For this exercise, the band gaps of 10 crystals of space group Pm that contain oxygen were calculated with MS2, using VASP, and collected in the table below. All crystal structures had been relaxed beforehand with r2SCAN. Unlike the other columns, the mean atomic mass was not calculated but taken from the chemical formula.

| crystal | band gap (eV) | mean atomic mass (u) |
|---|---|---|
| ZrHfSi2O8 | 4.6 | 37.82 |
| ZrHfGe2O8 | 4.2 | 45.25 |
| ZrHfTi2O8 | 3.5 | 41.12 |
| ZrHfSn2O8 | 3.2 | 52.93 |
| Si2GeSnO8 | 2.8 | 31.29 |
| TaNb2VO10 | 2.0 | 41.26 |
| TaNb2PO10 | 1.9 | 39.84 |
| ZrSi2GeO8 | 1.8 | 29.00 |
| TaNb2AsO10 | 1.8 | 42.98 |
| IrRu2MoO8 | 0.0 | 51.53 |

Reading down the column, we found the largest band gap for ZrHfSi2O8 (4.6 eV) and the smallest band gap for IrRu2MoO8 (0.0 eV). Sorting the crystals by mean atomic mass left their band gap values in no recognisable order. With only one element exchanged for its heavier group partner at each step, the band gap went down every time: ZrHfSi2O8 4.6 eV, ZrHfGe2O8 4.2 eV, ZrHfSn2O8 3.2 eV. Taking only the 4 crystals that contain hafnium, we obtained a mean band gap of 3.9 eV, compared with 1.7 eV for all others.